## Computed volume per atom and density of crystals of space group F-43m

For 10 crystals of space group F-43m, volume per atom and density were computed with PBE, using the unnamed plane-wave code, and are collected below. Mean atomic mass comes from the chemical formula, not from the calculations.

\begin{tabular}{lrrr}
\hline
crystal & mean atomic mass (u) & volume per atom (Å³) & density (g/cm³) \\
\hline
SbSe2 & 93 & 26.8 & 5.8 \\
TaSi2 & 79 & 17.2 & 7.6 \\
KRu4O & 77 & 16.7 & 7.6 \\
Zr2B & 64 & 20.0 & 5.3 \\
PdBiC4 & 61 & 12.7 & 7.9 \\
Ca2Se & 53 & 35.0 & 2.5 \\
In2SiS5 & 52 & 35.9 & 2.4 \\
Si4PI & 45 & 18.3 & 4.1 \\
MgBPS4 & 28 & 28.9 & 1.6 \\
HfH8 & 21 & 5.4 & 6.4 \\
\hline
\end{tabular}

Looking down the density column, the values run from 1.6 g/cm³ for MgBPS4 to 7.9 g/cm³ for PdBiC4. Set side by side, volume per atom and density mostly run against each other, a larger volume per atom going with a lower density. Not every pair follows the tendency. The volume per atom of SbSe2 is larger than that of Si4PI (26.8 Å³ versus 18.3 Å³), while its density of 5.8 g/cm³ is higher than the 4.1 g/cm³ of Si4PI. Density of SbSe2 exceeds that of Si4PI even with a larger volume per atom, because its atoms weigh more on average, 93 u compared with 45 u.